The Debye temperature, bulk modulus and longitudinal speed of sound of 8 crystals of space group Pnma were computed with PET-OMat-S in UPET. The table collects the results.

```
crystal	elastic Debye temperature (K)	bulk modulus (GPa)	longitudinal speed of sound (km/s)
MnCoB	709	210	7.390
Al2Ru	503	158	6.634
LiFeAsO4	446	78	5.608
ThP2	341	98	4.915
ZnAsS	251	42	3.999
AgPSe	186	45	3.487
ZnSbS	176	31	3.164
ZnBiS	134	24	2.420
```

Of all entries, MnCoB has the highest bulk modulus (210 GPa). ZnBiS has the lowest (24 GPa). The bulk modulus tends to be higher in crystals whose Debye temperature is higher. An exception is LiFeAsO4. Its Debye temperature is higher than that of ThP2 (446 K against 341 K), but its bulk modulus is lower: 78 GPa against 98 GPa. Replacing one element by the next in its group lowers the bulk modulus each time: ZnAsS 42 GPa, ZnSbS 31 GPa, ZnBiS 24 GPa. Averaged over the 3 crystals that contain sulfur, the bulk modulus is 32 GPa. The other crystals average 118 GPa.